For 7 crystals of space group R3m, the table gives the mean nearest-neighbour distance and formation energy. These are calculated values, obtained with PBE in the unnamed plane-wave code. The column with the mean atomic mass needs no calculation, since it follows from the formula.

| crystal | mean nearest-neighbour distance (Å) | mean atomic mass (u) | formation energy (eV/atom) |
|---|---|---|---|
| SrTa3C6 | 1.74 | 70 | 0.117 |
| Si6PbC7 | 1.91 | 33 | 0.114 |
| CuPdSiGe3 | 2.51 | 69 | -0.022 |
| Si6SnC7 | 1.91 | 27 | -0.033 |
| Si6GeC7 | 1.90 | 23 | -0.169 |
| GaIn3As4 | 2.60 | 89 | -0.247 |
| Na2Li2AsBr | 2.71 | 36 | -0.813 |

In this table, SrTa3C6 has the highest formation energy, at 0.117 eV/atom, and Na2Li2AsBr the lowest, at -0.813 eV/atom. As a rule, the mean nearest-neighbour distance is smaller where the formation energy is higher, with some exceptions.

Compare CuPdSiGe3 and Si6GeC7. The formation energy is higher for CuPdSiGe3 (-0.022 eV/atom against -0.169 eV/atom), but the mean nearest-neighbour distance of CuPdSiGe3 is larger (2.51 Å against 1.90 Å), contrary to the trend. Along Si6GeC7 -0.169 eV/atom, Si6SnC7 -0.033 eV/atom, Si6PbC7 0.114 eV/atom, where one element moves down its group and the rest stays the same, the formation energy goes up at every step.